### Calculated defect formation energy, outward shift of the neighbours and maximum shift of a host atom of point defects in crystals that contain tantalum

Listed below are 17 point defects in crystals that contain tantalum together with their defect formation energy, outward shift of the neighbours and maximum shift of a host atom. Each value is the result of a PET-MAD-S 1.6 calculation performed in UPET 0.3.1.

```
crystal    crystal structure                                                      defect  defect formation energy (eV)  mean outward shift of neighbours (Å)  max. shift of a host atom (Å)
TiTaAl6               P4/mmm                                Ti vacancy, cell of 31 atoms                           3.1                                 -0.03                          0.163
Zr2HfTaS8                  –            S vacancy (site 2 of 4), sheet, cell of 23 atoms                           3.3                                  0.39                          0.452
TaNbAl6                 C2/m  Al vacancy (next to 8 Al, 3 Nb and 1 Ta), cell of 23 atoms                           2.3                                 -0.03                          0.090
TaSi2C3                 P3m1                  Si vacancy (site 2 of 4), cell of 47 atoms                           6.8                                  0.29                          0.325
TaCoSb          half-Heusler                                Ta vacancy, cell of 23 atoms                          -2.7                                  0.14                          0.144
TaSiC2                P6_3mc  Si-on-C antisite (next to 3 Si and 1 Ta), cell of 32 atoms                           2.7                                  0.28                          0.437
HfTaNb2C4               P4mm                         Hf-on-Ta antisite, cell of 32 atoms                          -0.9                                  0.04                          0.050
TaC                   P6_3mc                  Ta vacancy (site 1 of 2), cell of 31 atoms                           3.6                                  0.08                          0.131
ZrTaC2                P4/mmm                         Zr-on-Ta antisite, cell of 32 atoms                          -0.9                                  0.05                          0.056
Ta6InSn                 Pm-3                                In vacancy, cell of 31 atoms                           3.8                                 -0.07                          0.071
TaNbN2                  Pmm2         N vacancy (next to 2 Nb and 4 Ta), cell of 31 atoms                           3.5                                  0.01                          0.021
BaTaS3              P6_3/mmc                                Ta vacancy, cell of 29 atoms                           1.8                                  0.09                          0.394
HfTaC2                  R-3m                         Ta-on-Hf antisite, cell of 32 atoms                           0.8                                 -0.04                          0.045
TaGe2                 P6_222                         Ge-on-Ta antisite, cell of 27 atoms                           3.7                                  0.05                          0.293
TaNbCN                  P3m1                           N-on-C antisite, cell of 36 atoms                          -2.3                                  0.00                          0.031
TaNbN                   P31m                         Nb-on-Ta antisite, cell of 27 atoms                           0.0                                  0.01                          0.017
Zr3TaC4                 R-3m                  Zr vacancy (site 1 of 2), cell of 31 atoms                           8.0                                  0.07                          0.098
```

Of the crystals in the table, the S vacancy in Zr2HfTaS8 has the largest maximum shift of a host atom at 0.452 Å, and the Nb-on-Ta antisite in TaNbN the smallest at 0.017 Å. As a rule, the crystals whose maximum shift of a host atom is larger are also those whose outward shift of the neighbours is larger. The tendency is not without exceptions. One departure from the trend concerns the Ti vacancy in TiTaAl6 and the Zr-on-Ta antisite in ZrTaC2. With a maximum shift of a host atom of 0.163 Å, the Ti vacancy in TiTaAl6 lies above the Zr-on-Ta antisite in ZrTaC2 at 0.056 Å, but its outward shift of the neighbours, -0.03 Å, is smaller than that of the Zr-on-Ta antisite in ZrTaC2, 0.05 Å. The comparison of the In vacancy in Ta6InSn with the Nb-on-Ta antisite in TaNbN gives a further counterexample. Here the In vacancy in Ta6InSn has the larger maximum shift of a host atom (0.071 Å versus 0.017 Å), and its outward shift of the neighbours, at -0.07 Å, is nevertheless smaller than the value of 0.01 Å for the Nb-on-Ta antisite in TaNbN. The mean maximum shift of a host atom is 0.042 Å for the 5 crystals that contain niobium and 0.217 Å for all other crystals in the table. Defect energies are stated for neutral defects, with atoms exchanged with the pure elements.